## Density of states near the Fermi level, volume per atom and formation energy of crystals of two elements

Listed are 12 crystals of two elements with their density of states near the Fermi level, volume per atom and formation energy, as calculated with r2SCAN+D3(BJ) in the unnamed code.

```
crystal,DOS within 0.2 eV of the Fermi level (states/eV per atom),volume per atom (Å³),formation energy (eV/atom)
NbN (NiAs type),0.172,10.5,-1.379
MoN (zinc blende),1.001,12.3,-0.137
RuO2 (rutile),0.481,10.3,-1.190
HfP (P6_3/mmc),0.249,17.7,-1.477
MoN (I4/mmm),0.443,11.5,-0.286
Zr3O2 (R-3c),0.189,14.2,-2.344
PtS2 (P6_3/mmc),0.606,18.2,0.097
Al5Mo (R32),0.247,14.9,-0.267
V2Sn (I4/mmm),0.630,15.4,-0.115
CuSn4 (Ccce),0.382,23.4,0.106
ZrAl3 (I4/mmm),0.249,16.9,-0.539
LiSc (P4mm),1.113,21.5,0.124
```

Formation energy and density of states near the Fermi level tend to rise together, a higher formation energy mostly going with a higher density of states near the Fermi level. Al5Mo departs from this: its formation energy is higher than that of RuO2 (-0.267 eV/atom against -1.190 eV/atom), yet its density of states near the Fermi level is lower (0.247 states/eV per atom against 0.481 states/eV per atom).

A second deviation occurs between CuSn4 and MoN (zinc blende), where the higher formation energy belongs to CuSn4 (0.106 eV/atom against -0.137 eV/atom) but the density of states near the Fermi level of CuSn4, 0.382 states/eV per atom, is lower than that of MoN (zinc blende), 1.001 states/eV per atom. The density of states near the Fermi level ranges from 0.172 states/eV per atom for NbN to 1.113 states/eV per atom for LiSc.